This table holds calculated density, mean nearest-neighbour distance and formation energy for 19 crystals of space group I-42m. The method is PET-MAD-S 1.6, and the program is UPET. Not all of these crystals are necessarily makeable, which these calculations cannot show. Some exist only on paper.

```
crystal      density (g/cm³)  mean nearest-neighbour distance (Å)  formation energy (eV/atom)
AlCd2AuSe4               6.0                               2.4921                      −0.669
Ga4Bi2SbP                6.3                               2.5275                      −0.143
Al2GaInN4                5.2                               1.9434                      −0.980
Cu2ZnSnS4                4.6                               2.3222                      −0.602
Ag2HgSiTe4               6.3                               2.6462                      −0.140
Li2MgGeSe4               3.7                               2.4365                      −1.055
Cu2HgSnS4                5.6                               2.3584                      −0.409
CdCu2SnSe4               5.7                               2.4727                      −0.455
Zn2AlCuS4                3.8                               2.2884                      −1.007
NbV8MoSi6                5.9                               2.4523                      −0.559
In4Sb3As                 7.1                               2.9165                      −0.033
AlGaBi2Sb4               5.8                               2.7795                       0.103
Al2GaAsN4                4.6                               1.9356                      −0.580
Cu3SbS4                  4.7                               2.3069                      −0.334
AlGaIn2N4                6.1                               1.9792                      −0.577
AlGaIn2S4                4.0                               2.4656                      −0.814
ZnCu2GeSe4               5.5                               2.4091                      −0.438
BeAg2PbS4                5.3                               2.2835                      −0.436
Zr3HfIn6Au6             12.1                               2.9976                      −0.364
```

- The density is highest for Zr3HfIn6Au6, at 12.1 g/cm³, and lowest for Li2MgGeSe4, at 3.7 g/cm³.
- The density is mostly higher where the formation energy is higher.
- Against this tendency, the formation energy of Cu3SbS4 exceeds that of AlCd2AuSe4 (−0.334 eV/atom against −0.669 eV/atom), while its density is lower: 4.7 g/cm³ against 6.0 g/cm³.
- The tendency also fails for Cu2HgSnS4 and AlGaIn2N4. Although the formation energy of Cu2HgSnS4 is higher (−0.409 eV/atom against −0.577 eV/atom), its density is lower (5.6 g/cm³ against 6.1 g/cm³).
- Mean density: 6.9 g/cm³ for the 5 crystals that contain indium, 5.3 g/cm³ for the rest.